The table below lists the density, minimum direct gap and mean nearest-neighbour distance of 15 crystals of space group R3m, calculated with PBEsol in VASP.

| crystal | density (g/cm³) | minimum direct gap (eV) | mean nearest-neighbour distance (Å) |
|---|---|---|---|
| LiHO | 1.8 | 4.726 | 1.30 |
| NaHO | 2.2 | 3.379 | 1.39 |
| Al7InP8 | 2.7 | 1.958 | 2.37 |
| Al4GaN5 | 3.9 | 3.145 | 1.90 |
| Al5Ga2Sb2As5 | 4.3 | 0.376 | 2.49 |
| Ga7As3P4 | 4.7 | 0.928 | 2.38 |
| Al3In2Sb5 | 4.9 | 0.562 | 2.70 |
| Zn8Se5S3 | 5.0 | 1.310 | 2.38 |
| GaInAsP | 5.0 | 0.313 | 2.47 |
| SrTiO3 | 5.1 | 2.306 | 2.07 |
| Mg2Cd4HgSe7 | 5.3 | 0.309 | 2.61 |
| BaSr2TiWO8 | 5.5 | 3.537 | 1.95 |
| Cd4PbTe4Se | 5.9 | 0.585 | 2.79 |
| Ge4SnTe2Se3 | 6.1 | 0.298 | 2.78 |
| Pb2TeS | 6.3 | 1.197 | 2.88 |

Of the crystals listed, Pb2TeS has the largest mean nearest-neighbour distance (2.88 Å) and LiHO the smallest (1.30 Å). The minimum direct gap and the mean nearest-neighbour distance broadly move in opposite directions: crystals with a larger minimum direct gap mostly show a smaller mean nearest-neighbour distance. Pb2TeS and GaInAsP go against this tendency. Pb2TeS has the larger minimum direct gap (1.197 eV against 0.313 eV), yet its mean nearest-neighbour distance is larger (2.88 Å against 2.47 Å).